Substitution energy, maximum gap near the Fermi level and change in volume per atom, calculated with PBE in VASP 6.6.1, for 11 zirconium-doped crystals that contain oxygen. Values are below.

```json
[
  {"crystal": "CeO2", "crystal structure": "fluorite", "defect": "Zr-doped, cell of 24 atoms", "substitution energy (eV)": 0.65, "max. gap near the Fermi level (eV)": 1.77, "change in volume (%)": -2.294},
  {"crystal": "LuYO3", "crystal structure": "P3m1", "defect": "Zr-doped, cell of 30 atoms", "substitution energy (eV)": 2.35, "max. gap near the Fermi level (eV)": 3.93, "change in volume (%)": -0.905},
  {"crystal": "Ba2HfTiO6", "crystal structure": "Fm-3m", "defect": "Zr-doped, cell of 40 atoms", "substitution energy (eV)": 0.40, "max. gap near the Fermi level (eV)": 2.38, "change in volume (%)": 0.296},
  {"crystal": "HfSiO4", "crystal structure": "Cmmm", "defect": "Zr-doped, cell of 24 atoms", "substitution energy (eV)": 0.52, "max. gap near the Fermi level (eV)": 1.71, "change in volume (%)": 0.460},
  {"crystal": "KNbO3", "crystal structure": "R3m", "defect": "Zr-doped, cell of 35 atoms", "substitution energy (eV)": 0.38, "max. gap near the Fermi level (eV)": 2.33, "change in volume (%)": 0.981},
  {"crystal": "In2CdO4", "crystal structure": "spinel", "defect": "Zr-doped, cell of 28 atoms", "substitution energy (eV)": -4.43, "max. gap near the Fermi level (eV)": 1.01, "change in volume (%)": 1.102},
  {"crystal": "Li2TaNbO6", "crystal structure": "R3", "defect": "Zr-doped, cell of 40 atoms", "substitution energy (eV)": 0.86, "max. gap near the Fermi level (eV)": 3.45, "change in volume (%)": 1.351},
  {"crystal": "ScNbO4", "crystal structure": "Pmc2_1", "defect": "Zr-doped, cell of 24 atoms", "substitution energy (eV)": 0.21, "max. gap near the Fermi level (eV)": 3.00, "change in volume (%)": 2.109},
  {"crystal": "MgTiB2O6", "crystal structure": "R-3", "defect": "Zr-doped, cell of 40 atoms", "substitution energy (eV)": -1.10, "max. gap near the Fermi level (eV)": 2.79, "change in volume (%)": 2.180},
  {"crystal": "TiO2", "crystal structure": "P4_2/mnm", "defect": "Zr-doped, cell of 24 atoms", "substitution energy (eV)": -0.91, "max. gap near the Fermi level (eV)": 1.99, "change in volume (%)": 3.698},
  {"crystal": "AlInO3", "crystal structure": "Cm", "defect": "Zr-doped, cell of 30 atoms", "substitution energy (eV)": -1.06, "max. gap near the Fermi level (eV)": 1.34, "change in volume (%)": 5.518}
]
```

The substitution energy of Zr-doped LuYO3 is the highest here, 2.35 eV. That of Zr-doped In2CdO4 is the lowest, -4.43 eV. Change in volume per atom and substitution energy tend to move in opposite directions here. There are exceptions. Zr-doped Li2TaNbO6 is an exception with respect to Zr-doped Ba2HfTiO6. Its change in volume per atom is larger (1.351 % against 0.296 %), but its substitution energy is higher (0.86 eV against 0.40 eV). Only neutral defects are considered. Atoms are exchanged with the pure elements.